**The band gap and effective electron mass of crystals of three elements**

Here are 18 crystals of three elements with their band gap and effective electron mass. None of these numbers were measured. They come from PBE+D3 calculations run in VASP. A separate method, PBE+D3(BJ), was used earlier to relax the crystal structures. The mean atomic mass is not a calculated result. It follows directly from each formula.

```
crystal,band gap (eV),electron mass (mₑ),mean atomic mass (u)
Ga2TeSe (P3m1),0.316,0.073,87
In4Se3S (P-6m2),0.381,0.078,91
In4Se3S (P3m1),0.397,0.080,91
GaIn3S4 (Pm),0.822,0.159,68
GaInS2 (P6_3mc),0.997,0.163,62
Ga4SeS3 (P3m1),1.327,0.175,57
HgBiO2 (C2/m),1.125,0.286,110
MgCdI4 (P2_1/m),2.446,0.302,107
SnSeS (P3m1),0.749,0.316,77
MgZnBr4 (P2/m),3.307,0.348,68
CdPbTe2 (R3m),0.689,0.353,144
In2PI (R3m),0.888,0.416,97
SrIF (P4/nmm),4.377,0.421,78
MgCdCl4 (C2/m),3.934,0.449,46
MgSbSe3 (R-3),0.864,0.496,77
Mg2ZnCl6 (C2/m),4.588,0.521,36
Sb3As5O12 (P1),3.227,1.013,47
Sb3AsO6 (P2_1),2.909,1.071,54
```

The effective electron mass and the band gap tend to rise together. Where the effective electron mass is larger, the band gap is usually larger too. Not every crystal fits. CdPbTe2 has a larger effective electron mass than GaInS2, 0.353 mₑ against 0.163 mₑ. Yet its band gap is smaller, 0.689 eV against 0.997 eV. At the top for effective electron mass stands Sb3AsO6, with 1.071 mₑ. At the bottom stands Ga2TeSe, with 0.073 mₑ.